# Computed ionisation energy, minimum direct gap and electron affinity of films with (10-10) faces

The table lists the ionisation energy, minimum direct gap and electron affinity of 11 films with (10-10) faces, calculated with LDA in GPAW. The calculations start from structures previously relaxed with PBE.

\begin{tabular}{lrrrrr}
\hline
crystal & crystal structure & film & ionisation energy (eV) & minimum direct gap (eV) & electron affinity (eV) \\
\hline
SiC(10-10) & wurtzite & 5.4 Å, H-capped & 5.119 & 3.46 & 1.66 \\
ZnS(10-10) & – & 10 Å, S at the surface & 6.234 & 2.04 & 4.19 \\
AlP(10-10) & wurtzite & 13.5 Å & 5.740 & 1.88 & 4.06 \\
Si5PbC6(10-10) & P31m & 14.4 Å & 6.129 & 1.88 & 4.59 \\
Al6As5P(10-10) & P31m & 18.1 Å & 5.533 & 1.60 & 4.11 \\
MgZnO2(10-10) & R-3m & 3.5 Å & 5.975 & 1.39 & 4.59 \\
MgZnSe2(10-10) & P6\_3mc & 10.8 Å & 6.089 & 1.32 & 4.77 \\
ZnO(10-10) & wurtzite & 5.7 Å & 6.277 & 1.28 & 4.99 \\
Si(10-10) & R-3 & 8.9 Å, H-capped & 4.802 & 1.11 & 4.06 \\
CdSe(10-10) & wurtzite & 11.4 Å & 5.978 & 1.02 & 4.96 \\
CdTe(10-10) & wurtzite & 16.2 Å & 5.520 & 0.89 & 4.63 \\
\hline
\end{tabular}

Crystals with a larger electron affinity tend to have a higher ionisation energy as well. CdSe(10-10) departs from this trend. Its electron affinity is larger than that of ZnS(10-10) (4.96 eV against 4.19 eV), yet its ionisation energy is lower (5.978 eV against 6.234 eV).

Crystals that contain silicon, 3 in number, have a mean electron affinity of 3.44 eV, whereas the others have one of 4.54 eV. The electron affinity spans from 1.66 eV for SiC(10-10) to 4.99 eV for ZnO(10-10).